**Crystals that contain vanadium: elastic constant C13, longitudinal speed of sound and elastic constant C33**

The following table presents calculated values of the elastic constant C13, longitudinal speed of sound and elastic constant C33 for 11 crystals that contain vanadium. The calculations were performed in SevenNet with SevenNet-0. The mean atomic mass requires no calculation. It is obtained from the formula of each crystal.

| crystal | structure | C13 (GPa) | longitudinal speed of sound (km/s) | C33 (GPa) | mean atomic mass (u) |
|---|---|---|---|---|---|
| VSbO4 | I-4m2 | 97.7 | 6.3 | 160.88 | 39.4 |
| Ca2VFeO6 | P4/mmm | 99.0 | 7.7 | 250.53 | 28.3 |
| V3AlO6 | R3 | 136.3 | 7.3 | 245.53 | 27.6 |
| NbVCN | P3m1 | 154.8 | 7.7 | 619.59 | 42.5 |
| ZrHfVO6 | P3m1 | 172.7 | 6.7 | 277.76 | 46.3 |
| VMo2N3 | P-6m2 | 172.8 | 7.3 | 729.76 | 47.5 |
| Ti2V2Mn2FeCo | P4mm | 173.2 | 6.0 | 314.72 | 52.8 |
| V2Co | I4/mcm | 175.8 | 6.1 | 305.42 | 53.6 |
| HfVN2 | P4/mmm | 177.1 | 6.0 | 645.88 | 64.4 |
| VIrO3 | R3c | 186.2 | 5.5 | 247.43 | 58.2 |
| ZrTaVN3 | P-6 | 198.0 | 6.0 | 550.93 | 60.9 |

As a general tendency, rather than a rule, the crystals with a higher longitudinal speed of sound are those with a lower mean atomic mass. Compared with VSbO4, VMo2N3 has the higher longitudinal speed of sound (7.3 km/s against 6.3 km/s) and nevertheless the higher mean atomic mass (47.5 u against 39.4 u), contrary to the tendency.